# Density of states near the Fermi level, work function and net spin moment per atom of films that contain manganese

This table reports the density of states near the Fermi level, work function and net spin moment per atom of 8 films that contain manganese, calculated with LDA using GPAW.

```
crystal,crystal structure,film,DOS within 0.2 eV of the Fermi level (states/eV per atom),work function (eV),net moment per atom (μB)
MnGa(110),–,"9 Å, Ga at the surface",0.654,4.667,1.2
MnCoSi(010),Pnma,7.1 Å,0.832,5.022,1.1
MnCrGe2(110),Heusler,6.2 Å,0.910,4.757,0.9
MnSi(001),P2_13,8.9 Å,0.740,4.587,0.7
MnPt3(111),Cu3Au type,6.7 Å,1.225,5.670,1.0
MnPdGe(10-10),P-62m,16.0 Å,0.437,4.798,1.1
MnFe2Si(110),Heusler,7.7 Å,0.963,5.130,0.5
MnIr(110),P4/mmm,3.7 Å,1.450,5.371,1.6
```

In most cases, a higher density of states near the Fermi level goes together with a larger work function. One deviation concerns MnSi(001) and MnPdGe(10-10), where the density of states near the Fermi level is higher for MnSi(001) (0.740 states/eV per atom, compared with 0.437 states/eV per atom for MnPdGe(10-10)) but the work function of MnSi(001) (4.587 eV) is smaller than that of MnPdGe(10-10) (4.798 eV). Of all entries, MnSi(001) has the smallest work function at 4.587 eV, whereas MnPt3(111) reaches 5.670 eV, the largest work function listed.